## Minimum direct gap and effective electron mass of crystals that contain zinc

Here we give the minimum direct gap and effective electron mass of 21 crystals that contain zinc. The values come from GLLB-SC calculations in GPAW. We did not relax the structures again. They had been relaxed with PBEsol before. The mean atomic mass comes from the formula alone, not from the calculations.

```
crystal     structure  minimum direct gap (eV)  mean atomic mass (u)  electron mass (mₑ)
ZnHgSeS          P3m1                      1.0                    94               0.082
Zn5HgTe5S          Cm                      1.1                   100               0.119
Zn2Sn2AsP3         C2                      1.3                    67               0.077
ZnHgS2           P3m1                      1.4                    83               0.122
ZnCdTeSe          R3m                      1.5                    96               0.102
ZnCd2SeS2        P3m1                      1.6                    72               0.154
Zn2BeHgTe4         C2                      1.7                   106               0.113
Zn5Te4Se          I-4                      2.1                    92               0.104
MgZnTeSe          R3m                      2.9                    74               0.147
Zn4SeS3          P3m1                      2.9                    55               0.186
MgZn3Se2S2       P3m1                      3.1                    55               0.188
Zn2GaInO5    P6_3/mmc                      3.1                    44               0.264
Zn3BeS4          P3m1                      4.3                    42               0.243
ZnSiO3           Imm2                      4.6                    28               0.386
ZnSiO3           C2/m                      5.2                    28               0.380
Mg2ZnO3        I4/mmm                      5.3                    27               0.354
LiNbZnO4       P4_122                      5.4                    33               0.885
ZnSiN2         Pna2_1                      5.4                    30               0.332
Mg2ZnO3          Immm                      5.8                    27               0.367
LiZnPO4           I-4                      8.2                    24               0.588
Mg3ZnF8          Cmmm                     10.1                    24               0.695
```

The effective electron mass is largest for LiNbZnO4 (0.885 mₑ) and smallest for Zn2Sn2AsP3 (0.077 mₑ). As a rule, the effective electron mass is larger where the minimum direct gap is larger. The rule does not always hold. Compare ZnSiN2 and ZnSiO3 (Imm2): minimum direct gap 5.4 eV and 4.6 eV, effective electron mass 0.332 mₑ and 0.386 mₑ. Here the crystal with the larger minimum direct gap has the smaller effective electron mass, against the trend. Compare Mg2ZnO3 (I4/mmm) with LiNbZnO4. Their minimum direct gap is close, 5.3 eV and 5.4 eV. But the effective electron mass is 0.354 mₑ for Mg2ZnO3 (I4/mmm) and 0.885 mₑ for LiNbZnO4.